Here are the density of states near the Fermi level and substitution energy of 8 point defects in crystals that contain aluminium. None of these values is taken from experiment: each comes from my own PBEsol calculation in ABINIT 10.8.3.

```
crystal    crystal structure                                                             defect  DOS within 0.4 eV of the Fermi level (states/eV per atom)  substitution energy (eV)
AlGaAsN                  R3m                                         Hg-doped, cell of 28 atoms                                                      0.141                       1.0
VAlC2                   P3m1  W-doped, +2% biaxial strain in the (0001) plane, cell of 32 atoms                                                      0.357                       0.4
CaAl9CoAu              P-6m2                                         Si-doped, cell of 24 atoms                                                      0.393                       0.5
AlPtMo6                 Pm-3                                         Ga-doped, cell of 32 atoms                                                      0.650                       0.2
Al6GaSbP6                R3m                                         Hg-doped, cell of 42 atoms                                                      0.073                       0.9
CrAlB3                    Cm                                          C-doped, cell of 30 atoms                                                      0.258                       1.4
Ti2AlC              P6_3/mmc                                         Ta-doped, cell of 32 atoms                                                      0.385                       0.1
TiAl                 WC type                                          W-doped, cell of 36 atoms                                                      1.038                       0.2
```

In most cases, the crystal with the higher density of states near the Fermi level has the lower substitution energy. One counterexample is C-doped CrAlB3 compared with Hg-doped Al6GaSbP6. Its density of states near the Fermi level is higher (0.258 states/eV per atom versus 0.073 states/eV per atom), while its substitution energy is higher (1.4 eV versus 0.9 eV). In this table W-doped TiAl has the highest density of states near the Fermi level, 1.038 states/eV per atom, and Hg-doped Al6GaSbP6 the lowest, 0.073 states/eV per atom.

The defect energies are for neutral defects, with atoms exchanged with the pure elements.